### Results for films with (110) faces: mean nearest-neighbour distance, surface energy and density of states near the Fermi level

Here we collect mean nearest-neighbour distance, surface energy and density of states near the Fermi level of 9 films with (110) faces, each value calculated with r2SCAN using VASP.

```
crystal       crystal structure    film  mean nearest-neighbour distance (Å)  surface energy (J/m²)  DOS within 0.2 eV of the Fermi level (states/eV per atom)
CaHg(110)             CsCl type  13.1 Å                               3.2112                  0.640                                                      0.549
LiIn(110)             CsCl type   4.7 Å                               2.9781                  0.453                                                      0.305
SrHf5(110)                 P2/m   5.6 Å                               2.8864                  0.952                                                      1.159
ZrAg(110)                P4/nmm   7.3 Å                               2.8682                  1.618                                                      0.857
PtSn4(110)                 Ccce   8.4 Å                               2.7001                  0.577                                                      0.455
Li2GaAu(110)              F-43m   6.5 Å                               2.5743                  0.920                                                      0.355
NiW(110)                 P4/mmm   7.5 Å                               2.5251                  2.923                                                      0.899
NiRu(110)                P4/mmm  10.9 Å                               2.5165                  2.800                                                      1.384
BeNi(110)             CsCl type   5.5 Å                               2.2163                  2.521                                                      0.410
```

For the surface energy, NiW(110) leads the table with 2.923 J/m², and LiIn(110) comes last with 0.453 J/m². The mean nearest-neighbour distance and the surface energy tend to move in opposite directions: a larger mean nearest-neighbour distance usually comes with a lower surface energy. SrHf5(110) and PtSn4(110) do not fit the tendency. With the larger mean nearest-neighbour distance (2.8864 Å against 2.7001 Å), SrHf5(110) still has the higher surface energy (0.952 J/m² against 0.577 J/m²). The comparison of ZrAg(110) with Li2GaAu(110) yields a further exception. Here ZrAg(110) shows the larger mean nearest-neighbour distance, 2.8682 Å against 2.5743 Å for Li2GaAu(110), and still its surface energy is higher, namely 1.618 J/m² rather than 0.920 J/m².